# Change in volume per atom and substitution energy for point defects in crystals that contain tungsten

The following 13 point defects in crystals that contain tungsten are listed with their change in volume per atom and substitution energy, as calculated in MACE with MACE-MPA-0+D3(BJ).

```
crystal	crystal structure	defect	change in volume (%)	substitution energy (eV)
WMo2S6	Cm	Bi-doped, cell of 27 atoms	3.200	5.9
W2SeS3	C2/m	Bi-doped, cell of 24 atoms	4.127	5.4
W2Mo2SeS7	Cm	Sb-doped, cell of 24 atoms	2.806	4.7
WMo3S8	P-6m2	Ga-doped, cell of 48 atoms	0.604	2.9
WS2	P6_3/mmc	La-doped, cell of 24 atoms	5.367	1.8
W4SeS7	P3m1	I-doped, cell of 48 atoms	1.619	1.7
WMoSe3S	P3m1	As-doped, cell of 24 atoms	-1.306	1.2
WSeS	P-3m1	As-doped, cell of 24 atoms	-0.606	1.1
WTeS	P-6m2	Sb-doped, cell of 24 atoms	0.389	0.4
WMoSe4	C2/m	V-doped, cell of 24 atoms	-0.230	0.2
WMoTe2S2	P3m1	As-doped, cell of 24 atoms	-1.511	-0.2
WMoSeS3	P3m1	Nb-doped, cell of 24 atoms	0.774	-0.4
W3MoTe2Se6	P3m1	Cl-doped, cell of 48 atoms	0.348	-1.1
```

La-doped WS2 has the largest change in volume per atom in the table (5.367 %), As-doped WMoTe2S2 the smallest (-1.511 %). Change in volume per atom and substitution energy tend to rise together: where change in volume per atom is larger, substitution energy is mostly higher. Nb-doped WMoSeS3 and As-doped WMoSe3S depart from this. The change in volume per atom of Nb-doped WMoSeS3 is larger (0.774 % against -1.306 %), but its substitution energy is lower (-0.4 eV against 1.2 eV). The 3 crystals that contain tellurium have a mean change in volume per atom of -0.258 %, the others one of 1.635 %.

Neutral defects only. The reference for exchanged atoms is the pure elements.